### Crystals of space group P-3m1 and their minimum direct gaps

In this section we compare 6 crystals of space group P-3m1. With LDA in FLEUR MaX-R8.1, we calculate their minimum direct gaps, which the table lists. We first relax all structures with rev-vdW-DF2 and then carry out the calculations on them. The mean atomic mass does not come from the calculations. It follows directly from the chemical formula.

```
crystal      minimum direct gap (eV)  mean atomic mass (u)
GeBi2Sb2Te7                     0.22                 135.6
WMoTe4                          0.92                 131.7
CdGe2I6                         1.92                 113.2
MoTeSe                          1.23                 100.8
WMoSe4                          1.28                  99.3
WMoS4                           1.49                  68.0
```

Of all the crystals here, CdGe2I6 shows the largest minimum direct gap, at 1.92 eV, while GeBi2Sb2Te7 shows the smallest minimum direct gap, at 0.22 eV. As a rule, the table shows a smaller minimum direct gap for crystals whose mean atomic mass is higher. Compared with WMoSe4, CdGe2I6 goes against the trend. It has a higher mean atomic mass, 113.2 u instead of 99.3 u, and still its minimum direct gap of 1.92 eV is larger than the 1.28 eV of WMoSe4. Taking the 3 crystals that contain tellurium as one group, we obtain a mean minimum direct gap of 0.79 eV. The other crystals give 1.56 eV.